## Computed density and lattice parameter a for a set of crystals with the cubic perovskite structure that contain oxygen

Calculated values of density and lattice parameter a are reported here for 11 crystals with the cubic perovskite structure that contain oxygen. They were obtained with UPET at the PET-OMat-S level. We note that the mean atomic mass follows from the composition and was not computed.

```
crystal,density (g/cm³),mean atomic mass (u),a (Å)
BaBiO3,7.54,78.9,4.43
BaMoO3,6.60,56.3,4.14
SrMoO3,5.72,46.3,4.07
CaMoO3,4.70,36.8,4.02
NaNbO3,4.23,32.8,4.01
LaFeO3,6.53,48.6,3.95
LaMnO3,6.56,48.4,3.94
SrVO3,5.18,37.3,3.91
SrGeO3,6.02,41.6,3.86
ScAlO3,4.11,24.0,3.65
CaSiO3,4.11,23.2,3.61
```

On the whole, the density tends to be higher where the mean atomic mass is higher. SrMoO3 and SrGeO3 depart from this trend: SrMoO3 has the higher mean atomic mass (46.3 u against 41.6 u), yet its density is lower (5.72 g/cm³ against 6.02 g/cm³). The lower density of SrMoO3 relative to SrGeO3, despite its heavier atoms, follows from its larger volume per atom, 13.45 Å³ compared with 11.49 Å³. Since density is mean atomic mass over volume per atom, the extra volume more than offsets the additional mass. The density rises steadily on going down the group in the series CaMoO3 4.70 g/cm³, SrMoO3 5.72 g/cm³, BaMoO3 6.60 g/cm³.